Formation energy and band gap for a set of crystals of space group R-3

Calculations with LDA in CP2K give the formation energy and band gap of the 10 crystals of space group R-3 listed here.

```
crystal    formation energy (eV/atom)  band gap (eV)
MgGeSe3                       −0.4741           0.00
Cr2Te3                        −0.0883           0.00
ZnCd3Se8                      −0.3176           0.43
CdSnO3                        −1.6043           1.13
CdGeO3                        −1.6938           1.72
YI3                           −1.8632           2.45
LaI3                          −1.8897           2.66
La2TiZnO6                     −3.2845           3.02
ZnCdC2O6                      −1.6093           3.32
CaMgC2O6                      −2.3953           5.12
```

On the whole, the crystals whose band gap is larger are those whose formation energy is lower. ZnCdC2O6 and YI3 go against this tendency. The band gap of ZnCdC2O6 is larger (3.32 eV against 2.45 eV), while its formation energy is higher: −1.6093 eV/atom against −1.8632 eV/atom. Among these crystals, the formation energy is highest for Cr2Te3 and lowest for La2TiZnO6, at −0.0883 eV/atom and −3.2845 eV/atom respectively.